Calculated substitution energy and distance to the site's neighbours of point defects in crystals that contain niobium

In the table that follows, 10 point defects in crystals that contain niobium are listed together with their substitution energy and distance to the site's neighbours. These values were not measured but calculated, with r2SCAN in VASP 6.6.1.

| crystal | crystal structure | defect | substitution energy (eV) | mean distance to neighbours (Å) |
|---|---|---|---|---|
| Nb | bcc | Ru-doped, cell of 32 atoms | −1.1 | 2.7928 |
| Ta2NbC3 | P-3m1 | N-doped, cell of 24 atoms | −1.0 | 2.2844 |
| Ti2TaNbRu4 | R-3m | Zr-doped, cell of 32 atoms | −0.9 | 2.7395 |
| KNbO3 | R3m | Ta-doped, cell of 35 atoms | −0.6 | 1.9167 |
| Nb3Sn | Pm-3n | Sb-doped, cell of 32 atoms | −0.5 | 2.9510 |
| TaNb2VN4 | Pmm2 | Hf-doped, cell of 32 atoms | −0.4 | 2.2104 |
| TaNbAl12Mo2 | Pmmm | V-doped, cell of 32 atoms | −0.3 | 2.7604 |
| Nb2AlC | P6_3/mmc | Ga-doped, cell of 32 atoms | 0.0 | 2.9806 |
| Nb3Ge | Pm-3n | Al-doped, cell of 32 atoms | 0.4 | 2.8961 |
| Nb2MoCN2 | P-6m2 | Ru-doped, cell of 24 atoms | 3.0 | 2.2914 |

The values of the substitution energy were scattered without a clear pattern when set against the distance to the site's neighbours. A similar distance to the site's neighbours did not mean a similar substitution energy. The crystals N-doped Ta2NbC3 and Ru-doped Nb2MoCN2 had a distance to the site's neighbours of 2.2844 Å and 2.2914 Å, but a substitution energy of −1.0 eV and 3.0 eV. The substitution energy ranged from −1.1 eV for Ru-doped Nb to 3.0 eV for Ru-doped Nb2MoCN2. Averaged over the 3 crystals that contain carbon, the substitution energy came to 0.7 eV, against −0.5 eV for the remaining crystals. Each defect was neutral, and its energy was taken relative to the pure elements with which atoms were exchanged.